**A look at change in volume per atom and substitution energy across chlorine-doped crystals**

Here are 13 chlorine-doped crystals, and for each one we've got the change in volume per atom and substitution energy, computed with PBEsol using Quantum ESPRESSO.

| crystal | crystal structure | defect | change in volume (%) | substitution energy (eV) |
|---|---|---|---|---|
| LiBr | rock salt | Cl-doped, cell of 32 atoms | -1.04 | -0.344 |
| LiFeP | P4/nmm | Cl-doped, cell of 24 atoms | -0.22 | 1.505 |
| PdTe2 | CdI2 type | Cl-doped, +0.8% biaxial strain in the (0001) plane, cell of 27 atoms | 0.03 | 0.068 |
| Zr2SN2 | C2/m | Cl-doped, +2.4% biaxial strain in the (11-20) plane, cell of 35 atoms | 0.38 | 0.151 |
| ZnSe | wurtzite | Cl-doped, cell of 36 atoms | 0.78 | 1.137 |
| Cd2HgSe3 | I-4m2 | Cl-doped, cell of 30 atoms | 1.15 | 0.037 |
| Y4ZnP4O | P-43m | Cl-doped, cell of 40 atoms | 2.05 | 4.246 |
| NbRuO4 | Cmmm | Cl-doped, cell of 24 atoms | 2.80 | 2.158 |
| HfWN2 | P-6m2 | Cl-doped, cell of 36 atoms | 2.96 | 4.864 |
| ZrHfN2 | P4/nmm | Cl-doped, cell of 32 atoms | 3.02 | 4.785 |
| Hf2TiN3 | Immm | Cl-doped, cell of 30 atoms | 3.11 | 4.818 |
| La2O3 | P-3m1 | Cl-doped, cell of 30 atoms | 3.46 | 4.632 |
| Ca3PbO | Pm-3m | Cl-doped, cell of 35 atoms | 3.92 | 3.762 |

Cl-doped HfWN2 has the highest substitution energy here, 4.864 eV. At the other end is Cl-doped LiBr, with -0.344 eV. Roughly speaking, crystals with a larger change in volume per atom tend to have a higher substitution energy too. Cl-doped Cd2HgSe3 and Cl-doped LiFeP don't follow the trend. The change in volume per atom of Cl-doped Cd2HgSe3 is 1.15 %, that of Cl-doped LiFeP -0.22 %, yet Cl-doped Cd2HgSe3 has the lower substitution energy: 0.037 eV against 1.505 eV. Compare Cl-doped Ca3PbO with Cl-doped HfWN2 as well: Cl-doped Ca3PbO has a larger change in volume per atom, 3.92 % against 2.96 %, and still its substitution energy of 3.762 eV is lower than the 4.864 eV we get for Cl-doped HfWN2. If you split off the 3 crystals that contain hafnium, their average substitution energy is 4.822 eV, compared with 1.735 eV for the others. All defects are taken as neutral. Their energies refer to exchanging atoms with the pure elements.